# Distance to the site's neighbours and density of states near the Fermi level calculated for point defects in crystals that contain aluminium

Calculations with r2SCAN in the unnamed plane-wave code give the distance to the site's neighbours and density of states near the Fermi level of the 10 point defects in crystals that contain aluminium listed in the table below.

```
crystal    crystal structure                      defect  mean distance to neighbours (Å)  DOS within 0.4 eV of the Fermi level (states/eV per atom)
Al2Cu                 I4/mcm                    3.12% Sb                             3.00                                                      0.291
AlIr               CsCl type                    12.5% Pb                             2.71                                                      0.548
AlPd                   P2_13  Sn-doped, cell of 32 atoms                             2.69                                                      0.214
ScAl3             Cu3Au type                    6.25% Ti                             2.85                                                      0.305
Al3Ni2                 P-3m1  Hg-doped, cell of 30 atoms                             2.74                                                      0.293
Ba3Al3Ga2           P6_3/mmc  Cu-doped, cell of 32 atoms                             2.47                                                      0.413
LiAlSi                P4/nmm                    12.5% Cd                             2.88                                                      0.148
Ta4AlC3             P6_3/mmc                    12.5% Hg                             3.03                                                      0.261
Zr3Al4C6                R-3m                     4.17% P                             2.49                                                      0.131
Ti4Al3Ga                Pmmm  Nb-doped, cell of 32 atoms                             2.83                                                      0.726
```

The density of states near the Fermi level spans a range from 0.131 states/eV per atom for Zr3Al4C6 with 4.17% P up to 0.726 states/eV per atom for Nb-doped Ti4Al3Ga. If one sorts the table by density of states near the Fermi level, the distance to the site's neighbours shows no clear pattern along the list.